The 10 point defects in crystals that contain cobalt in the table come with their change in volume per atom and distance to the site's neighbours. These are MACE-MPA-0 results from MACE.

| crystal | crystal structure | defect | change in volume (%) | mean distance to neighbours (Å) |
|---|---|---|---|---|
| V3Co2NiSi3 | P3m1 | Pd-doped, cell of 36 atoms | 1.21 | 2.49 |
| NaCoO2 | P6_3/mmc | 25% Pb | 9.09 | 2.81 |
| Co3S4 | Fd-3m | 8.33% Mn | 1.16 | 2.33 |
| GaCo | CsCl type | Fe-doped, cell of 32 atoms | 0.03 | 2.49 |
| Co2SiO4 | spinel | Al-doped, cell of 28 atoms | 0.23 | 1.82 |
| Co | hcp | 2.78% Au | 2.07 | 2.58 |
| Co5Pd | P4/mmm | 5% Cu | 0.40 | 2.54 |
| YCo5 | P6/mmm | 3.33% Ni | -0.01 | 2.44 |
| CoB | Pnma | 6.25% Fe | -0.02 | 2.11 |
| Ti4Co7Ge6 | Im-3m | 7.14% Au | 2.05 | 2.54 |

The distance to the site's neighbours tends to follow the change in volume per atom. Higher values of one mostly come with higher values of the other. Co3S4 with 8.33% Mn breaks the pattern when set beside Fe-doped GaCo. Its change in volume per atom is larger (1.16 % against 0.03 %). Its distance to the site's neighbours, however, is smaller (2.33 Å against 2.49 Å). The distance to the site's neighbours ranges from 1.82 Å for Al-doped Co2SiO4 to 2.81 Å for NaCoO2 with 25% Pb.